Point defects in crystals that contain tin: distance to the site's neighbours, change in volume per atom and density of states near the Fermi level

The table lists the distance to the site's neighbours, change in volume per atom and density of states near the Fermi level of 9 point defects in crystals that contain tin, which we calculate with optB88-vdW in CP2K 2026.2.

| crystal | crystal structure | defect | mean distance to neighbours (Å) | change in volume (%) | DOS within 0.4 eV of the Fermi level (states/eV per atom) |
|---|---|---|---|---|---|
| Ge3Sn | P6_3mc | 12.5% Al | 2.505 | -1.59 | 0.13 |
| Sn | diamond | B-doped, cell of 32 atoms | 2.379 | -4.46 | 0.14 |
| PtSnSe4 | P2/m | Zr-doped, cell of 24 atoms | 2.736 | 0.29 | 0.16 |
| SiGeSn2 | Pmm2 | 12.5% As, +0.5% biaxial strain in the (001) plane | 2.688 | -0.69 | 0.17 |
| ZrSnSe2S2 | P2/m | 12.5% P | 2.646 | -0.24 | 0.24 |
| NbSn2Se3S3 | P3m1 | As-doped, cell of 36 atoms | 2.611 | -0.16 | 0.27 |
| SrSnP | P4/nmm | 12.5% Sb | 2.518 | 0.03 | 0.28 |
| Sn2TeS3 | P3m1 | Cl-doped, cell of 24 atoms | 2.885 | 1.29 | 0.44 |
| ReSnS4 | P-6m2 | Br-doped, cell of 24 atoms | 2.784 | 2.00 | 0.49 |

Crystals with a higher density of states near the Fermi level tend to have a larger change in volume per atom as well, although the trend is not strict. ZrSnSe2S2 with 12.5% P departs from this trend: its density of states near the Fermi level is higher than that of Zr-doped PtSnSe4 (0.24 states/eV per atom against 0.16 states/eV per atom), yet its change in volume per atom is smaller (-0.24 % against 0.29 %). The mean density of states near the Fermi level is 0.36 states/eV per atom among the 4 crystals that contain sulfur and 0.18 states/eV per atom among the others.